This table lists the density, formation energy and density of states near the Fermi level of 6 crystals that contain arsenic, calculated with OFR2 in VASP 6.6.1.

```
crystal   structure  density (g/cm³)  formation energy (eV/atom)  DOS within 0.2 eV of the Fermi level (states/eV per atom)
Ti3AsO2       P-3m1              5.9                     −1.7956                                                        0.8
MgSn2As2       R-3m              5.8                     −0.2489                                                        0.3
WAs2           C2/m             10.9                     −0.0910                                                        0.4
B2AsN        Pmn2_1              4.8                     −0.0522                                                        0.0
WAs2         Cmc2_1             10.9                     −0.0375                                                        0.2
AlBSbAs         R3m              4.6                      0.2734                                                        0.2
```

At 0.2734 eV/atom, the formation energy of AlBSbAs is the highest formation energy here. The lowest formation energy is that of Ti3AsO2, at −1.7956 eV/atom. The formation energy and the density of states near the Fermi level mostly move in opposite directions, so a higher formation energy usually means a lower density of states near the Fermi level. Not every pair fits. The formation energy of AlBSbAs is higher than that of B2AsN (0.2734 eV/atom against −0.0522 eV/atom), and still the density of states near the Fermi level of AlBSbAs is higher (0.2 states/eV per atom against 0.0 states/eV per atom).